Change in volume per atom and distance to the site's neighbours of point defects in crystals that contain zinc: calculated values

Using UPET with PET-OMat-S, I calculated the change in volume per atom and distance to the site's neighbours of 16 point defects in crystals that contain zinc, and these are the values.

```json
[
  {"crystal": "Zn5TeS4", "crystal structure": "I-4m2", "defect": "25% I", "change in volume (%)": 19.7, "mean distance to neighbours (Å)": 3.2540},
  {"crystal": "ZnAg3", "crystal structure": "P6_3/mmc", "defect": "25% Cu", "change in volume (%)": -1.0, "mean distance to neighbours (Å)": 2.8664},
  {"crystal": "ZnAl", "crystal structure": "WC type", "defect": "Ag-doped, cell of 36 atoms", "change in volume (%)": 0.1, "mean distance to neighbours (Å)": 2.8576},
  {"crystal": "ZnSe", "crystal structure": "I-4m2", "defect": "25% In, −1% biaxial strain in the (001) plane", "change in volume (%)": 8.2, "mean distance to neighbours (Å)": 2.7514},
  {"crystal": "ZnTe", "crystal structure": "wurtzite", "defect": "Pt-doped, cell of 36 atoms", "change in volume (%)": -0.3, "mean distance to neighbours (Å)": 2.6370},
  {"crystal": "Zn5Cd2Se2S5", "crystal structure": "R3m", "defect": "12.5% Sb", "change in volume (%)": 0.8, "mean distance to neighbours (Å)": 2.6124},
  {"crystal": "ZnCdHgS3", "crystal structure": "P3m1", "defect": "25% Ag", "change in volume (%)": -1.0, "mean distance to neighbours (Å)": 2.5078},
  {"crystal": "ZnS", "crystal structure": "R3m", "defect": "16.7% Ga", "change in volume (%)": 3.6, "mean distance to neighbours (Å)": 2.4962},
  {"crystal": "Zn4Te2SeS", "crystal structure": "Amm2", "defect": "6.25% Cu", "change in volume (%)": -0.8, "mean distance to neighbours (Å)": 2.4910},
  {"crystal": "Zn5Se2S3", "crystal structure": "Cm", "defect": "6.67% Ga", "change in volume (%)": 0.5, "mean distance to neighbours (Å)": 2.3608},
  {"crystal": "Ca4ZnO5", "crystal structure": "I4/m", "defect": "8.33% Ga", "change in volume (%)": -0.2, "mean distance to neighbours (Å)": 2.3459},
  {"crystal": "Mg4ZnO5", "crystal structure": "Immm", "defect": "Cd-doped, cell of 50 atoms", "change in volume (%)": 1.7, "mean distance to neighbours (Å)": 2.2663},
  {"crystal": "ZnGa2O4", "crystal structure": "spinel", "defect": "Cd-doped, cell of 28 atoms", "change in volume (%)": 3.2, "mean distance to neighbours (Å)": 2.2292},
  {"crystal": "MgZnO2", "crystal structure": "P3m1", "defect": "Mn-doped, cell of 36 atoms", "change in volume (%)": 0.7, "mean distance to neighbours (Å)": 2.0756},
  {"crystal": "Zn5CdO6", "crystal structure": "P3m1", "defect": "Fe-doped, cell of 36 atoms", "change in volume (%)": -0.1, "mean distance to neighbours (Å)": 1.9674},
  {"crystal": "MgZn3O4", "crystal structure": "P3m1", "defect": "Ga-doped, cell of 32 atoms", "change in volume (%)": 0.8, "mean distance to neighbours (Å)": 1.9208}
]
```

The largest distance to the site's neighbours I found is that of Zn5TeS4 with 25% I (3.2540 Å). The smallest distance to the site's neighbours is that of Ga-doped MgZn3O4 (1.9208 Å). In this table I see no clear relation between the distance to the site's neighbours and the change in volume per atom. The mean distance to the site's neighbours is 2.1342 Å for the 6 crystals that contain oxygen and 2.6835 Å for the remaining ones.